The table lists the density and elastic constant C44 of 7 crystals of three elements, as calculated with SevenNet-0 in SevenNet 0.13.0. The mean atomic mass in the table is not a result of the calculations but follows from the formula.

| crystal | structure | mean atomic mass (u) | density (g/cm³) | C44 (GPa) |
|---|---|---|---|---|
| VMnAs2 | P-3m1 | 64 | 6.582 | 55.3 |
| Os2Sb2O7 | Fd-3m | 67 | 9.124 | 75.9 |
| NiCu2Ag | I4/mmm | 73 | 9.317 | 45.8 |
| Cd6SeS5 | P3m1 | 76 | 4.709 | 10.5 |
| Al2RhIr | P4/mmm | 87 | 10.607 | 53.9 |
| TiNb3Ru4 | P4/mmm | 91 | 9.602 | 34.2 |
| ZnNiTe2 | R3m | 95 | 6.004 | 6.5 |

Where the elastic constant C44 is higher, the mean atomic mass is mostly lower. Against the trend, a higher elastic constant C44 is found for Os2Sb2O7 than for VMnAs2 (75.9 GPa and 55.3 GPa), whereas the mean atomic mass of Os2Sb2O7 is higher: 67 u, compared with 64 u.